Point defects in crystals that contain gallium, calculated change in volume per atom, maximum gap near the Fermi level and distance to the site's neighbours

Values of change in volume per atom, maximum gap near the Fermi level and distance to the site's neighbours for 9 point defects in crystals that contain gallium are given below. They were calculated with CP2K at the LDA level.

| crystal | crystal structure | defect | change in volume (%) | max. gap near the Fermi level (eV) | mean distance to neighbours (Å) |
|---|---|---|---|---|---|
| GaP | zinc blende | 12.5% Bi | 6.00 | 0.436 | 2.5447 |
| GaIn3Te2Se2 | P3m1 | 12.5% I | 0.49 | 0.229 | 2.9414 |
| GaN | wurtzite | 12.5% O, +2% biaxial strain in the (0001) plane | 1.20 | 1.277 | 2.0182 |
| GaAlP2 | P-4m2 | Hg-doped, cell of 32 atoms | 1.11 | 1.392 | 2.4794 |
| GaAl3N4 | Pm | Sc-doped, cell of 32 atoms | 2.11 | 3.655 | 2.0238 |
| AlGa4P5 | R3m | As-doped, cell of 30 atoms | 0.75 | 1.449 | 2.4074 |
| Al2Ga3InP6 | Pmm2 | 16.7% S | 0.24 | 1.059 | 2.3629 |
| Ga2AsP | R3m | 12.5% Si | -0.40 | 0.465 | 2.3403 |
| Al3GaIn2Sb6 | Cm | 5.56% Te | 1.01 | 0.427 | 2.8214 |

- The maximum gap near the Fermi level and the distance to the site's neighbours tend to move in opposite directions in this table.
- Compare Hg-doped GaAlP2 with Ga2AsP with 12.5% Si. The maximum gap near the Fermi level is 1.392 eV for Hg-doped GaAlP2 and 0.465 eV for Ga2AsP with 12.5% Si. The distance to the site's neighbours is 2.4794 Å for Hg-doped GaAlP2 and 2.3403 Å for Ga2AsP with 12.5% Si, so Hg-doped GaAlP2 has the larger distance to the site's neighbours despite its larger maximum gap near the Fermi level.
- Another case is As-doped AlGa4P5 compared with GaN with 12.5% O. As-doped AlGa4P5 has the larger maximum gap near the Fermi level of the two, 1.449 eV, while GaN with 12.5% O has 1.277 eV. However, the distance to the site's neighbours of As-doped AlGa4P5 is 2.4074 Å, which is larger than the value for GaN with 12.5% O, 2.0182 Å.
- The largest distance to the site's neighbours is found for GaIn3Te2Se2 with 12.5% I, with 2.9414 Å. The smallest is found for GaN with 12.5% O, with 2.0182 Å.